The change in volume per atom and distance to the site's neighbours of point defects in crystals that contain sodium

This table gathers the change in volume per atom and distance to the site's neighbours of 9 point defects in crystals that contain sodium, all computed at the PBEsol level with the unnamed plane-wave code.

```
crystal       crystal structure                      defect  change in volume (%)  mean distance to neighbours (Å)
KNaMg2F6                 P4/mmm  Cs-doped, cell of 40 atoms                   2.0                           2.9133
NaZnAs                   P4/nmm  Pb-doped, cell of 24 atoms                   6.7                           2.8329
Na2LiCuSe2                P-6m2                    5.56% Cl                   1.6                           2.3593
NaPt3B                   P6/mmm                      25% Se                   6.2                           2.3500
Na2HfZnO4                  C2/m                    16.7% La                   2.7                           2.3417
NaLiNb2O6                    R3   H-doped, cell of 40 atoms                  -0.1                           2.1861
NaTi2BiO6                    R3  Sb-doped, cell of 40 atoms                   1.9                           2.0244
Na2La2Si3O10             I4/mmm                       10% F                   1.3                           1.7878
Na2CO3                     C2/m                       25% B                   1.0                           1.3632
```

Among these crystals, Cs-doped KNaMg2F6 has the largest distance to the site's neighbours, at 2.9133 Å, and Na2CO3 with 25% B the smallest, at 1.3632 Å. Broadly speaking, change in volume per atom and distance to the site's neighbours increase together in this table. The tendency does not hold everywhere. For NaPt3B with 25% Se, the change in volume per atom is 6.2 %, above the 2.0 % of Cs-doped KNaMg2F6, but the distance to the site's neighbours of NaPt3B with 25% Se, 2.3500 Å, is smaller than that of Cs-doped KNaMg2F6, 2.9133 Å.